This memo collects calculated surface energy and mean nearest-neighbour distance for 8 films with (001) faces that contain silicon. The calculations were run with r2SCAN in the unnamed plane-wave code.

```
crystal	crystal structure	film	surface energy (J/m²)	mean nearest-neighbour distance (Å)
ZrSi(001)	Pnma	5.3 Å	2.376	2.56
TiSi2(001)	Fddd	4.2 Å	1.915	2.46
RuSi(001)	P2_13	4.7 Å	2.150	2.38
NiPdSiGe(001)	P2_1	5.6 Å	0.911	2.36
NiSi(001)	P2_13	6.7 Å	0.950	2.30
Co2PtSi6(001)	Immm	5.8 Å	1.887	2.27
AlSiP3(001)	Pnma	9.1 Å	0.749	2.24
MgSiO3(001)	C2/m	22.2 Å	1.696	1.69
```

The mean nearest-neighbour distance and the surface energy mostly move in the same direction. A crystal with a larger mean nearest-neighbour distance usually also has a higher surface energy. Comparing NiPdSiGe(001) with Co2PtSi6(001) shows an exception. The mean nearest-neighbour distance of NiPdSiGe(001) is larger (2.36 Å against 2.27 Å), while its surface energy is lower (0.911 J/m² against 1.887 J/m²). Although Co2PtSi6(001) and AlSiP3(001) share almost the same mean nearest-neighbour distance (2.27 Å against 2.24 Å), the surface energy of Co2PtSi6(001) is 1.887 J/m² and that of AlSiP3(001) is 0.749 J/m². The surface energy ranges from 0.749 J/m² for AlSiP3(001) to 2.376 J/m² for ZrSi(001).